### Minimum direct gaps across crystals that contain selenium

Here are 21 crystals that contain selenium with their minimum direct gaps. The values come from LDA calculations run in FLEUR. Structural relaxation was done separately, with PBE+D3(BJ), before any of these values were calculated. The values for mean atomic mass follow from the formula alone and weren't calculated.

| crystal | structure | mean atomic mass (u) | minimum direct gap (eV) |
|---|---|---|---|
| Bi2Se3 | C2/c | 130.97 | 0.6 |
| WMoTe2Se2 | P3m1 | 115.49 | 1.2 |
| W2Se3S | C2/m | 106.11 | 1.2 |
| W3MoSe4S4 | P3m1 | 90.97 | 1.0 |
| W2Mo2SeS7 | Pm | 71.91 | 1.4 |
| ScAsTeSe2 | R3m | 81.08 | 0.8 |
| WSeS | R3m | 98.29 | 1.8 |
| Sn2SeS3 | Pm | 68.76 | 0.9 |
| PtSnSe2S2 | P2/m | 89.31 | 0.5 |
| FeSe2 | Pnnm | 71.26 | 0.8 |
| Zr5SeS9 | P3m1 | 54.91 | 0.9 |
| MoSeS | P6_3mc | 68.99 | 1.6 |
| W2SeS3 | P3m1 | 90.47 | 1.4 |
| Mo4SeS7 | P3m1 | 57.27 | 1.3 |
| Sb2Se3 | Pnma | 96.09 | 0.7 |
| W3MoSe2S6 | Imm2 | 83.15 | 1.2 |
| Bi2TeSe2 | R-3m | 140.70 | 0.4 |
| ZnSe | wurtzite | 72.18 | 1.1 |
| Hf5SeS9 | P3m1 | 84.00 | 1.2 |
| GaInSe2 | Pm | 85.62 | 0.2 |
| Mo4Se7S | Pm | 80.72 | 1.0 |

There's no clear trend linking the minimum direct gap to the mean atomic mass among these crystals.